Computed maximum atomic spin moment and defect formation energy for point defects in crystals that contain cobalt

Calculated values of maximum atomic spin moment and defect formation energy for 17 point defects in crystals that contain cobalt are given below. All runs used PBEsol in GPAW 26.7.0.

| crystal | crystal structure | defect | max. spin moment of an atom (μB) | defect formation energy (eV) |
|---|---|---|---|---|
| Cr2CoO4 | spinel | Cr vacancy, cell of 27 atoms | 2.7 | 2.6 |
| Al2CoCu | P4/mmm | Co vacancy, cell of 31 atoms | 0.0 | 1.0 |
| HfCo4Mo | F-43m | Co-on-Mo antisite, cell of 24 atoms | 1.5 | 0.1 |
| CoO | R-3m | Co vacancy, cell of 27 atoms | 2.3 | -2.1 |
| Co4SiGe | Pmc2_1 | Co-on-Si antisite, cell of 24 atoms | 1.8 | 2.1 |
| VCoSb | half-Heusler | Sb vacancy, cell of 23 atoms | 1.6 | 3.3 |
| TaCo3 | Cu3Au type | Co-on-Ta antisite, cell of 32 atoms | 1.9 | 1.1 |
| TaNbCo4 | F-43m | Co-on-Ta antisite, cell of 24 atoms | 1.0 | 0.8 |
| CoSnBi2O6 | R3 | Bi vacancy (site 2 of 2), cell of 29 atoms | 2.8 | 2.0 |
| Al4Co3Ir | P4/mmm | Al-on-Co antisite (site 3 of 3), cell of 32 atoms | 0.2 | 1.8 |
| V2CoNiSi2 | R3m | Si vacancy (next to 3 Co and 1 Ni), cell of 23 atoms | 0.0 | 3.2 |
| Fe7Co | I4/mmm | Fe vacancy (site 1 of 3), −2.4% biaxial strain in the (001) plane, cell of 31 atoms | 2.5 | 2.0 |
| AlCo | R-3m | Co-on-Al antisite, cell of 32 atoms | 1.1 | 0.1 |
| FeCo6Pt | P4/mmm | Co vacancy (next to 8 Co and 4 Pt), cell of 31 atoms | 2.5 | 1.4 |
| Al2CoO4 | spinel | Co-on-Al antisite, cell of 28 atoms | 2.4 | 4.7 |
| Al9Co7 | Pm-3m | Co-on-Al antisite (next to 8 Al and 6 Co), cell of 32 atoms | 0.1 | -2.8 |
| TaCo2 | R-3m | Co vacancy (site 2 of 2), +1% biaxial strain in the (111) plane, cell of 23 atoms | 0.1 | 2.4 |

Of the crystals in the table, the Co-on-Al antisite in Al2CoO4 had the highest defect formation energy (4.7 eV) and the Co-on-Al antisite in Al9Co7 the lowest defect formation energy (-2.8 eV). Comparing the defect formation energy with the maximum atomic spin moment gave no clear pattern for this set.